Calculated surface energy and work function for films that contain germanium

PBE calculations in Quantum ESPRESSO supply the surface energy and work function for the 10 films that contain germanium of this table.

| crystal | crystal structure | film | surface energy (J/m²) | work function (eV) |
|---|---|---|---|---|
| WSiGe(110) | I4mm | 9.2 Å | 1.92 | 4.373 |
| Ta2NbGe6(001) | C222 | 6.8 Å | 1.81 | 4.353 |
| RuGe(001) | P2_13 | 12.2 Å | 1.61 | 4.559 |
| HfTiSi3Ge(100) | C2 | 8.7 Å | 1.57 | 4.107 |
| NiPdGe(010) | Amm2 | 22.2 Å | 1.52 | 4.638 |
| Co2SiGe(100) | P2_1 | 4.5 Å | 1.40 | 4.530 |
| CoGe(001) | P2_13 | 4.6 Å | 1.26 | 4.529 |
| NiPdGe2(100) | Pmn2_1 | 8.8 Å | 1.21 | 4.529 |
| CoNiSiGe(001) | P2_1 | 13.8 Å | 0.94 | 4.484 |
| Ge3SnPb2(100) | I-4m2 | 9.0 Å | 0.53 | 4.295 |

At 1.92 J/m², the surface energy of WSiGe(110) is the highest in the table. That of Ge3SnPb2(100), at 0.53 J/m², is the lowest. The surface energy and the work function vary here without a clear connection.